Crystals that contain oxygen, formation energy, volume per atom and maximum atomic spin moment

For 12 crystals that contain oxygen I calculated the formation energy, volume per atom and maximum atomic spin moment with PBE+U, using VASP. The results are in the table below.

```
crystal       structure  formation energy (eV/atom)  volume per atom (Å³)  max. spin moment of an atom (μB)
Co5Cu3O8           C2/m                      -1.093                  10.1                              2.67
NaMnCrO4           Pnma                      -2.090                  10.3                              3.27
V2Be2GeO7       P-42_1m                      -2.490                  10.7                              1.89
Li2VTlO4           P2/c                      -1.953                  11.1                              1.78
Nb2Mn2Co2O9          P1                      -2.312                  11.7                              4.57
Ca3FeNiO6          R-3c                      -2.422                  11.8                              4.23
Sr2GdMn3O8       P4/mmm                      -2.706                  12.9                              6.85
AlNi2AsO6          Cmcm                      -1.770                  13.0                              1.80
NaNi2AgO3    P2_12_12_1                      -0.965                  13.4                              1.76
GdAgW2O8           C2/m                      -2.373                  13.6                              6.84
Sr2VInO5           Ima2                      -2.631                  15.5                              1.89
Ni2AgSbO4        P4/nmm                      -1.058                  15.7                              1.78
```

Maximum atomic spin moment ranges from 1.76 μB for NaNi2AgO3 up to 6.85 μB for Sr2GdMn3O8. Crystals with a larger maximum atomic spin moment mostly have a lower formation energy, though not in every case. One case against the trend: for Nb2Mn2Co2O9 the maximum atomic spin moment is 4.57 μB and the formation energy is -2.312 eV/atom, for Sr2VInO5 the maximum atomic spin moment is 1.89 μB and the formation energy is -2.631 eV/atom. The larger maximum atomic spin moment here comes with the higher formation energy. For Li2VTlO4 the maximum atomic spin moment is 1.78 μB and for NaNi2AgO3 it is 1.76 μB, nearly the same, while the formation energy is -1.953 eV/atom for Li2VTlO4 and -0.965 eV/atom for NaNi2AgO3. For the crystals that contain manganese, 3 in all, the maximum atomic spin moment averages 4.90 μB. For the remaining ones it averages 2.74 μB.